### Crystals with the rock-salt structure: linear thermal expansion coefficient at 300 K, Grüneisen parameter and entropy at 298 K

Listed here are 11 crystals with the rock-salt structure with their linear thermal expansion coefficient at 300 K, Grüneisen parameter and entropy at 298 K, all calculated with PBE using Quantum ESPRESSO.

| crystal | linear thermal expansion at 300 K (×10⁻⁶/K) | Grüneisen parameter at 300 K | entropy at 298 K (J/(K·mol of atoms)) |
|---|---|---|---|
| KI | 44 | 1.648 | 54.6 |
| InTe | 25 | 2.252 | 52.1 |
| SrTe | 17 | 1.500 | 47.0 |
| KCl | 40 | 1.597 | 42.5 |
| YSe | 14 | 2.032 | 39.4 |
| SrS | 15 | 1.500 | 34.9 |
| HfC | 6 | 1.624 | 20.3 |
| NbC | 6 | 2.053 | 18.4 |
| NiH | 19 | 2.441 | 17.9 |
| ZrC | 6 | 1.628 | 17.2 |
| ScN | 8 | 1.826 | 15.6 |

Crystals with a higher entropy at 298 K tend to have a larger linear thermal expansion coefficient at 300 K as well. YSe is an exception: its entropy at 298 K is higher than that of NiH (39.4 J/(K·mol of atoms) against 17.9 J/(K·mol of atoms)), yet its linear thermal expansion coefficient at 300 K is smaller (14 ×10⁻⁶/K against 19 ×10⁻⁶/K). Of the crystals listed, 3 contain carbon. Their mean entropy at 298 K is 18.6 J/(K·mol of atoms), compared with 38.0 J/(K·mol of atoms) for the others.